## Comparing crystals of space group I-4 by c/a ratio, volume per atom, density and band gap

The table below lists the c/a ratio, volume per atom, density and band gap of 7 crystals of space group I-4, all calculated with PBEsol in the unnamed plane-wave code.

| crystal | c/a | volume per atom (Å³) | density (g/cm³) | band gap (eV) |
|---|---|---|---|---|
| CdGa2Te4 | 1.931 | 31.4 | 5.8 | 1.13 |
| Cu2ZnSnSe4 | 2.000 | 22.6 | 5.8 | 0.00 |
| ZnCu2GeS4 | 1.991 | 18.2 | 4.5 | 0.60 |
| CdIn2Te4 | 1.992 | 34.5 | 5.9 | 0.80 |
| In2HgTe4 | 1.991 | 34.4 | 6.5 | 0.50 |
| Cu2ZnSnS4 | 2.001 | 19.4 | 4.7 | 0.11 |
| Al2CdS4 | 1.839 | 22.1 | 3.2 | 2.82 |

The largest c/a ratio belongs to Cu2ZnSnS4, at 2.001. At the other end sits Al2CdS4, whose c/a ratio of 1.839 is the smallest in the table. As a general pattern, the c/a ratio tends to be smaller where the band gap is larger. Some crystals may not follow it.

Looking closely, CdIn2Te4 and In2HgTe4 do not fit the pattern. The band gap is 0.80 eV for CdIn2Te4 and 0.50 eV for In2HgTe4, while the c/a ratio is 1.992 for CdIn2Te4 and 1.991 for In2HgTe4, so the c/a ratio of CdIn2Te4 is larger. Of the crystals listed, 3 contain cadmium. Their mean c/a ratio is 1.921, while the others have a mean of 1.996. These results do not tell us which of the crystals can be made. Some of them have only ever existed on paper.